Each row gives the surface energy, band gap and mean nearest-neighbour distance of one of 7 films with (010) faces, as calculated with r2SCAN in the unnamed plane-wave code.

```
crystal        crystal structure    film  surface energy (J/m²)  band gap (eV)  mean nearest-neighbour distance (Å)
TiSi(010)                   Cmmm  12.3 Å                    1.2          0.000                               2.6395
Nb2As3P(010)                  Cm   6.7 Å                    1.7          0.000                               2.5135
In3BiS6(010)              P2_1/m   3.9 Å                    0.3          2.258                               2.4499
NiPtSiGe(010)             Pmn2_1  10.8 Å                    1.6          0.000                               2.3714
ZrO2(010)                 P2_1/c  13.1 Å                    2.6          2.475                               2.0483
Ag2O3(010)                  Fdd2   9.7 Å                    1.2          0.325                               1.9731
NbWO4(010)                  Cmmm   3.5 Å                    1.4          0.000                               1.9556
```

The largest mean nearest-neighbour distance in the table belongs to TiSi(010) (2.6395 Å), the smallest to NbWO4(010) (1.9556 Å). Here band gap and mean nearest-neighbour distance vary without a clear connection.